# Table of elastic constant C33, elastic constant C13 and Poisson's ratio for crystals of space group P-6m2

This table gives elastic constant C33, elastic constant C13 and Poisson's ratio for 13 crystals of space group P-6m2. The values are not measured. They were calculated with SevenNet-0, using SevenNet.

| crystal | C33 (GPa) | C13 (GPa) | Poisson's ratio |
|---|---|---|---|
| Cu5Pt3 | 278.68 | 106 | 0.4201 |
| Zn5Co3Ru2 | 116.08 | 67 | 0.4187 |
| TaRh6Mo | 364.10 | 204 | 0.3924 |
| Al5CuIr | 201.72 | 91 | 0.3837 |
| Co4NiGe | 410.70 | 88 | 0.3699 |
| Cs2TiPCl | 49.42 | 6 | 0.3525 |
| Co2CuAg | 232.13 | 69 | 0.3502 |
| ZrVN2 | 529.09 | 189 | 0.3489 |
| Ca2ZnO3 | 175.98 | 56 | 0.3436 |
| ZrTaSe2 | 335.18 | 43 | 0.3401 |
| ZrHfN2 | 481.87 | 175 | 0.3198 |
| HfTiN2 | 549.69 | 186 | 0.3115 |
| TaNbCN | 651.69 | 187 | 0.3112 |

When the crystals are compared by elastic constant C33, those with a higher elastic constant C33 mostly also have a higher elastic constant C13. The tendency does not hold for ZrTaSe2 and Al5CuIr. For ZrTaSe2, the elastic constant C33 is 335.18 GPa and the elastic constant C13 is 43 GPa. For Al5CuIr, they are 201.72 GPa and 91 GPa. So ZrTaSe2 has the higher elastic constant C33 but the lower elastic constant C13. The 4 crystals that contain nitrogen have a mean elastic constant C13 of 184 GPa. The mean for the other crystals is 81 GPa. Among these crystals, the elastic constant C13 ranges from 6 GPa for Cs2TiPCl to 204 GPa for TaRh6Mo.